Calculated values of formation energy and volume per atom for a set of crystals of space group Cmcm

This table collects 12 crystals of space group Cmcm. Their formation energy and volume per atom were calculated with GPAW at the PBEsol level. Mean atomic masses are taken from the formulas and are not part of the calculated output.

```
crystal   formation energy (eV/atom)  mean atomic mass (u)  volume per atom (Å³)
CsSn                           −0.23                   126                 47.41
Sr4BiSb                        −0.84                   114                 37.07
YRe2SiB                        −0.45                   100                 15.78
Ag2AuCl3                       −0.28                    87                 21.24
K2AuP                          −0.48                    77                 27.34
YAlGa                          −0.60                    62                 20.25
TaSbO5                         −1.89                    55                 18.19
K2CuP                          −0.33                    43                 25.38
SnH4                            0.16                    25                 10.17
ZrH4                           −0.21                    19                  9.63
GeH4                            0.27                    15                  7.86
SiH4                            0.36                     6                  6.81
```

Crystals with a higher mean atomic mass tend to have a larger volume per atom as well, though not in every case. One exception is YRe2SiB. Its mean atomic mass is higher than that of K2CuP (100 u against 43 u), yet its volume per atom is smaller (15.78 Å³ against 25.38 Å³). The largest volume per atom in this set belongs to CsSn (47.41 Å³). The smallest belongs to SiH4 (6.81 Å³). The mean volume per atom is 8.62 Å³ for the 4 crystals that contain hydrogen and 26.58 Å³ for all the others. The volume per atom increases step by step through SiH4 6.81 Å³, GeH4 7.86 Å³, SnH4 10.17 Å³, a series in which only one element changes, down a single group.